## Worked example: volume per atom and band gap of crystals of space group P1

We begin with a table of 12 crystals of space group P1, giving the volume per atom and band gap of each as calculated with r2SCAN in the program VASP 6.6.1.

```
crystal         volume per atom (Å³)  band gap (eV)
AlGa10InSb8As4                 27.23           0.23
GaAlAs2                        22.82           1.46
MgGeSbAs                       28.08           0.00
ZnCu2GeTeSe3                   23.08           0.27
ZnCu2GeS4                      18.53           0.67
HfTi7O16                       11.03           2.80
YAlIn2N4                       14.71           1.36
PtSn3P2                        22.95           0.00
NaAg3Ge2S6                     22.87           1.36
TaNbMo2As8                     17.59           0.00
Sr3CaIn2Pd4                    25.13           0.00
CdSiGeSnO7                     12.49           3.04
```

Crystals with a larger volume per atom tend, on the whole, to have a smaller band gap. Compare ZnCu2GeTeSe3 with TaNbMo2As8: ZnCu2GeTeSe3 has the larger volume per atom, 23.08 Å³ as against 17.59 Å³, and yet its band gap (0.27 eV) is larger than that of TaNbMo2As8 (0.00 eV). The volume per atom hardly distinguishes GaAlAs2 (22.82 Å³) from PtSn3P2 (22.95 Å³), yet their band gaps differ markedly, at 1.46 eV and 0.00 eV.